Each row gives the calculated formation energy, density and lattice parameter a of one of 6 crystals of space group P3m1 that contain phosphorus (r2SCAN+D3(BJ), GPAW 26.7.0).

| crystal | formation energy (eV/atom) | density (g/cm³) | a (Å) |
|---|---|---|---|
| Ga2AsP | -0.455 | 4.8 | 3.9136 |
| Al3As2P | -0.641 | 3.3 | 3.9532 |
| MgCdPI | -0.607 | 4.0 | 4.3478 |
| AlGaInP3 | -0.508 | 3.8 | 3.9511 |
| Zn2PBr | -0.535 | 4.3 | 3.9596 |
| SnPBr | -0.295 | 4.7 | 3.8731 |

The lattice parameter a mostly falls as the formation energy rises: a higher formation energy tends to come with a smaller lattice parameter a. MgCdPI goes against this: its formation energy is higher than that of Al3As2P (-0.607 eV/atom against -0.641 eV/atom), yet its lattice parameter a is larger (4.3478 Å against 3.9532 Å). Of all entries, SnPBr has the highest formation energy, at -0.295 eV/atom, while Al3As2P has the lowest, at -0.641 eV/atom.